## Table of band gaps for crystals of space group R3 that contain oxygen

The band gaps given here for 10 crystals of space group R3 that contain oxygen were calculated, with PBE as the method and GPAW 26.7.0 with local orbitals as the code. The relaxation of the structures was carried out with PBEsol, before the calculations reported here. No calculation was needed for the mean atomic mass, which is given by the formula.

```
crystal     mean atomic mass (u)  band gap (eV)
Li2TaNbO6                     38            4.0
ScAl2InO6                     31            3.5
MgZnGe2O6                     33            2.9
MgZnGeSnO6                    38            2.3
AlGaIn2O6                     42            2.1
MgZnSn2O6                     42            1.9
Li2NbBiO6                     41            1.6
NaLiBi2O6                     54            0.6
Zn2GePbO6                     51            0.3
FeRuBi2O6                     67            0.0
```

As a rule, the mean atomic mass tends to be lower where the band gap is larger. Against the tendency, the mean atomic mass of Li2TaNbO6 is higher than that of MgZnGe2O6 (38 u against 33 u), even though Li2TaNbO6 has the larger band gap (4.0 eV against 2.9 eV). If we take only the 3 crystals that contain bismuth, the mean band gap is 0.7 eV, compared with 2.4 eV for the remaining ones.